Below, substitution energy, change in volume per atom and distance to the site's neighbours for 11 nitrogen-doped crystals. All of it was calculated in MACE at the MACE-MPA-0+D3(BJ) level.

```
crystal    crystal structure                     defect  substitution energy (eV)  change in volume (%)  mean distance to neighbours (Å)
LiBO2                 P2_1/c  N-doped, cell of 32 atoms                       5.5                   2.6                            1.351
MgTiO3                  C2/m  N-doped, cell of 30 atoms                       5.1                   0.8                            1.945
ZrHf2TiO8                 Pm  N-doped, cell of 24 atoms                       5.1                   0.5                            2.068
SiGeO4                  P2_1  N-doped, cell of 24 atoms                       4.8                   0.5                            1.710
MgZn2O3                 Pmm2  N-doped, cell of 48 atoms                       4.8                   0.2                            1.960
SrBi2O6                P-31m  N-doped, cell of 27 atoms                       4.3                   0.1                            2.200
Cs4SnS4                P-43m  N-doped, cell of 36 atoms                       4.2                   1.7                            2.107
ZrSnSeS3                P3m1  N-doped, cell of 24 atoms                       2.4                  -1.7                            2.167
Ga4Se3S                 P3m1  N-doped, cell of 32 atoms                       2.3                  -1.3                            1.965
WMoSe2S2                P3m1  N-doped, cell of 24 atoms                       1.6                  -1.6                            1.999
GeC                     P3m1  N-doped, cell of 30 atoms                      -0.4                   0.3                            2.037
```

On the whole, the crystals with a larger change in volume per atom are also the ones with a higher substitution energy. The trend fails for N-doped GeC and N-doped ZrSnSeS3. N-doped GeC leads in change in volume per atom, 0.3 % to -1.7 %, and yet its substitution energy of -0.4 eV is lower than the 2.4 eV of N-doped ZrSnSeS3. The same thing happens with N-doped Cs4SnS4 and N-doped ZrHf2TiO8. N-doped Cs4SnS4 has the larger change in volume per atom of the two, 1.7 % compared with 0.5 %, and still its substitution energy of 4.2 eV is lower than that of N-doped ZrHf2TiO8, which is 5.1 eV. Split the table: the 6 crystals that contain oxygen average 4.9 eV in substitution energy, the remaining ones 2.0 eV.

We treat the defects as neutral, with energies for atoms exchanged with the pure elements.